The table below lists Poisson's ratio, Young's modulus, formation energy and mean nearest-neighbour distance for 8 crystals of space group P-42m. All values were calculated with PET-OMat-S in UPET 0.3.1.

| crystal | Poisson's ratio | Young's modulus (GPa) | formation energy (eV/atom) | mean nearest-neighbour distance (Å) |
|---|---|---|---|---|
| B4SbAs2P | 0.1580 | 251.0 | 0.069 | 2.066 |
| Cu2AuAsS4 | 0.3734 | 53.3 | -0.082 | 2.331 |
| Al4SbAs2P | 0.2610 | 91.9 | -0.396 | 2.474 |
| Ga4SbAs2P | 0.2324 | 92.2 | -0.268 | 2.479 |
| In4SbAs2P | 0.2758 | 62.0 | -0.178 | 2.668 |
| Al5Au4Sn3 | 0.3813 | 57.6 | -0.285 | 2.681 |
| Al2GaInSb4 | 0.2666 | 63.7 | -0.125 | 2.727 |
| LiMgPdSn | 0.3060 | 78.2 | -0.539 | 2.802 |

- B4SbAs2P has the highest Young's modulus in the table, at 251.0 GPa. Cu2AuAsS4 has the lowest, at 53.3 GPa.
- Crystals with a higher Young's modulus mostly have a lower Poisson's ratio. It is a tendency, not a strict rule.
- Against this, Al5Au4Sn3 has a higher Young's modulus than Cu2AuAsS4 (57.6 GPa against 53.3 GPa). Its Poisson's ratio, 0.3813, is higher than that of Cu2AuAsS4, 0.3734.
- Only one element changes along B4SbAs2P 251.0 GPa, Al4SbAs2P 91.9 GPa, Ga4SbAs2P 92.2 GPa, In4SbAs2P 62.0 GPa, going down a group. The Young's modulus doesn't rise or fall all the way.
- 4 crystals in the table contain phosphorus. Their mean Young's modulus is 124.3 GPa, against 63.2 GPa for the others.